The following table contains calculated distance to the site's neighbours and density of states near the Fermi level for 17 antimony-doped crystals. The calculations used PBEsol as implemented in the unnamed code.

| crystal | crystal structure | defect | mean distance to neighbours (Å) | DOS within 0.4 eV of the Fermi level (states/eV per atom) |
|---|---|---|---|---|
| BaFe2As2 | I4/mmm | Sb-doped, cell of 25 atoms | 2.4462 | 0.770 |
| TiVTe4 | – | Sb-doped, sheet, cell of 36 atoms | 2.7697 | 0.665 |
| Zr5TaGe4 | P4/m | Sb-doped, cell of 30 atoms | 2.8415 | 0.608 |
| HfCo4Ge6 | I-42m | Sb-doped, cell of 33 atoms | 2.3994 | 0.552 |
| BaRuO3 | R-3m | Sb-doped, cell of 30 atoms | 2.0119 | 0.519 |
| MoAs | P6_3/mmc | Sb-doped, cell of 32 atoms | 2.7008 | 0.491 |
| TaNbMo4P6 | Cm | Sb-doped, cell of 24 atoms | 2.6389 | 0.432 |
| IrSn2 | fluorite | Sb-doped, cell of 24 atoms | 2.7317 | 0.428 |
| Ta4Nb4CN3 | P3m1 | Sb-doped, cell of 48 atoms | 2.6526 | 0.421 |
| TaSiC2 | R3m | Sb-doped, cell of 64 atoms | 2.1620 | 0.333 |
| TaGe2 | P6_222 | Sb-doped, cell of 27 atoms | 2.8462 | 0.327 |
| HfN | rock salt | Sb-doped, cell of 54 atoms | 2.3122 | 0.284 |
| Y2Al3SiSn | Cm | Sb-doped, cell of 28 atoms | 2.9496 | 0.283 |
| Co2NiSi6 | P-3m1 | Sb-doped, cell of 36 atoms | 2.4172 | 0.223 |
| SiGeSn2 | P3m1 | Sb-doped, cell of 32 atoms | 2.8287 | 0.208 |
| Ta2NbN3 | P-62c | Sb-doped, cell of 36 atoms | 2.3156 | 0.148 |
| Si4Ge3SnC2 | Cm | Sb-doped, cell of 30 atoms | 2.5497 | 0.102 |

The density of states near the Fermi level is highest for Sb-doped BaFe2As2, at 0.770 states/eV per atom, and lowest for Sb-doped Si4Ge3SnC2, at 0.102 states/eV per atom. In this table the density of states near the Fermi level and the distance to the site's neighbours show no clear relation. Averaged over the 5 crystals that contain silicon, the density of states near the Fermi level is 0.230 states/eV per atom. Over the other crystals it is 0.470 states/eV per atom.